The volume per atom, effective hole mass and band gap of crystals that contain selenium

For 10 crystals that contain selenium, the volume per atom, effective hole mass and band gap were calculated with r2SCAN+rVV10 using VASP and are given below.

| crystal | structure | volume per atom (Å³) | hole mass (mₑ) | band gap (eV) |
|---|---|---|---|---|
| GeBiSb3Se7 | P3m1 | 26.69 | 0.2 | 0.31 |
| In2TeSe | P3m1 | 32.60 | 0.2 | 0.53 |
| Sb4Te2Se3S | Cm | 28.52 | 0.5 | 0.60 |
| ZnPbTeSe | P3m1 | 33.19 | 0.5 | 0.75 |
| GeSn3Se4 | Pm | 26.33 | 0.3 | 0.76 |
| Cd3Te2Se | Imm2 | 32.53 | 0.2 | 0.98 |
| WMoSe4 | Pmma | 20.75 | 0.9 | 1.00 |
| Sn3SeS5 | P3m1 | 23.54 | 0.6 | 1.13 |
| LiInSe2 | Pna2_1 | 26.00 | 0.6 | 2.16 |
| Se2C | Pa-3 | 29.46 | 1.2 | 2.60 |

Crystals that contain tellurium, 4 in number, average 0.3 mₑ in effective hole mass, while the rest average 0.6 mₑ. Crystals with a larger band gap tend to have a larger effective hole mass as well. Compared with Sb4Te2Se3S, Cd3Te2Se has a larger band gap, 0.98 eV against 0.60 eV, and nevertheless a smaller effective hole mass, 0.2 mₑ against 0.5 mₑ.